We calculated the formation energy, maximum atomic spin moment and volume per atom of 19 crystals of space group P4/nmm with PBE+U, running the calculations in VASP. The table gathers the results. The mean atomic mass is listed for convenience. It is taken from the formula, not from the calculations.

| crystal | formation energy (eV/atom) | max. spin moment of an atom (μB) | volume per atom (Å³) | mean atomic mass (u) |
|---|---|---|---|---|
| CsKV2F8 | −3.229 | 1.89 | 16.4 | 35.5 |
| Ca2VO3F | −3.165 | 1.81 | 13.3 | 28.3 |
| Sr2VO3F | −3.158 | 1.86 | 14.7 | 41.9 |
| Ba2VO3F | −3.127 | 1.87 | 16.3 | 56.1 |
| Ba2CrO3F | −3.054 | 2.90 | 16.1 | 56.2 |
| LaVAgO4 | −2.481 | 1.00 | 14.1 | 51.7 |
| VAg2SiO5 | −1.970 | 1.06 | 13.1 | 41.6 |
| MnTl2SiO5 | −1.896 | 4.62 | 14.6 | 63.5 |
| MnCd2GeO5 | −1.795 | 4.60 | 13.8 | 48.0 |
| CrCu2GeO5 | −1.506 | 2.90 | 11.3 | 36.9 |
| LiVPd2O4 | −1.499 | 1.92 | 12.5 | 41.8 |
| NaCo2BiO4 | −1.419 | 2.62 | 15.0 | 51.7 |
| GdRh2As2 | −0.865 | 6.91 | 18.1 | 102.6 |
| EuPd3P | −0.799 | 6.71 | 18.8 | 100.4 |
| GdCu2P2 | −0.621 | 6.90 | 16.1 | 69.3 |
| EuAu3Si | −0.572 | 6.73 | 21.7 | 154.2 |
| LiEuPdSi2 | −0.477 | 6.69 | 19.4 | 64.3 |
| EuZn2Ge2 | −0.387 | 6.73 | 20.5 | 85.6 |
| GdCu2Sn2 | −0.352 | 6.94 | 21.0 | 104.4 |

Sort the rows by formation energy and the maximum atomic spin moment mostly climbs along with it, so a higher formation energy usually means a larger maximum atomic spin moment. Not every pair follows this rule. LaVAgO4 has a higher formation energy than CsKV2F8 (−2.481 eV/atom against −3.229 eV/atom), yet its maximum atomic spin moment is smaller: 1.00 μB against 1.89 μB. Scanning the formation energy column, you will find the largest value for GdCu2Sn2, at −0.352 eV/atom, and the smallest for CsKV2F8, at −3.229 eV/atom.